Calculated mean nearest-neighbour distance, band gap and electronic permittivity of crystals that contain hafnium

Below you will find 13 crystals that contain hafnium. Their mean nearest-neighbour distance, band gap and electronic permittivity were computed with PBEsol in the unnamed code.

```
crystal,structure,mean nearest-neighbour distance (Å),band gap (eV),electronic relative permittivity
HfGeO4,P6_3mc,1.771,4.6,2.32
BaHf2PbO6,Imm2,2.160,3.6,5.39
HfSi3O8,Immm,1.807,3.5,4.00
ZrHfO4,I-4m2,2.060,4.0,4.33
HfSi3O8,C222,1.805,4.8,3.65
Hf3TiO8,I-42m,1.972,3.4,5.48
Ba3HfTi2O9,Cmmm,2.144,2.1,5.94
La2MgHfO6,R-3,2.122,4.3,4.79
HfTi3O8,Amm2,1.880,2.9,5.87
HfSi2N4,Pm,1.777,2.4,5.43
HfSiO4,F-43m,1.676,4.9,2.26
La2MgHfO6,R3,2.119,4.3,4.77
Ba2HfTiO6,Amm2,2.118,2.8,5.15
```

- The highest electronic permittivity in the table belongs to Ba3HfTi2O9 (5.94). The lowest electronic permittivity belongs to HfSiO4 (2.26).
- Crystals with a higher electronic permittivity tend to have a smaller band gap, though not in every case.
- The tendency does not hold for La2MgHfO6 (R-3) and HfSi3O8 (Immm). The electronic permittivity of La2MgHfO6 (R-3) is 4.79 and that of HfSi3O8 (Immm) is 4.00, but the band gap of La2MgHfO6 (R-3) (4.3 eV) is larger than that of HfSi3O8 (Immm) (3.5 eV).